Computed band gap and volume per atom for crystals that contain caesium

The table lists the band gap and volume per atom of 8 crystals that contain caesium, calculated with PBEsol in VASP.

| crystal | structure | band gap (eV) | volume per atom (Å³) |
|---|---|---|---|
| CsF | zinc blende | 4.736 | 34.425 |
| Cs2Mg2I3Cl3 | Pm | 3.720 | 34.704 |
| CsKSnCl6 | P4_2/mmc | 2.477 | 29.030 |
| Cs2AgBiBr6 | Fm-3m | 1.097 | 35.007 |
| Cs2Pb2H3Br3 | Pmm2 | 0.885 | 33.771 |
| Cs2InBiBr6 | Fm-3m | 0.327 | 39.594 |
| CsKAg2F6 | I422 | 0.000 | 16.505 |
| Cs8BrN2Cl | F-43m | 0.000 | 63.892 |

The data give no clear link between the volume per atom and the band gap. Cs8BrN2Cl has the largest volume per atom in the table at 63.892 Å³, while CsKAg2F6 has the smallest at 16.505 Å³.

Averaged over the 4 crystals that contain bromine, the volume per atom is 43.066 Å³. The remaining crystals average 28.666 Å³. CsF (volume per atom 34.425 Å³, band gap 4.736 eV) and Cs2AgBiBr6 (volume per atom 35.007 Å³, band gap 1.097 eV) match in volume per atom but not in band gap. Compared with measurement, PBEsol generally yields band gaps that are too small.